Band gap, mean nearest-neighbour distance, density of states near the Fermi level and surface energy results for films with (11-20) faces

For 9 films with (11-20) faces, the band gap, mean nearest-neighbour distance, density of states near the Fermi level and surface energy were calculated at the WC level in SIESTA. The results are tabulated below.

```
crystal,crystal structure,film,band gap (eV),mean nearest-neighbour distance (Å),DOS within 0.2 eV of the Fermi level (states/eV per atom),surface energy (J/m²)
Al2NiAg(11-20),R-3m,7.0 Å,0.0,2.50,0.6,1.545
ZnSnTeC(11-20),R3m,5.7 Å,0.0,2.11,0.4,0.458
NiRu(11-20),R-3m,6.6 Å,0.0,2.46,1.7,3.099
Si3C(11-20),R3m,9.9 Å,0.0,2.02,0.3,1.018
CuBi(11-20),NiAs type,8.8 Å,0.0,2.64,0.4,0.818
LuScBiSb(11-20),R3m,8.6 Å,0.0,2.91,0.3,1.130
Si2GeC(11-20),P3m1,5.1 Å,0.0,2.01,0.5,0.793
MnBi(11-20),NiAs type,4.2 Å,0.0,2.76,0.7,0.829
Bi(11-20),R-3m,13.7 Å,0.0,3.05,0.3,0.517
```

The mean nearest-neighbour distance was largest for Bi(11-20) (3.05 Å) and smallest for Si2GeC(11-20) (2.01 Å). Sorting the entries by density of states near the Fermi level did not bring any order into the mean nearest-neighbour distance.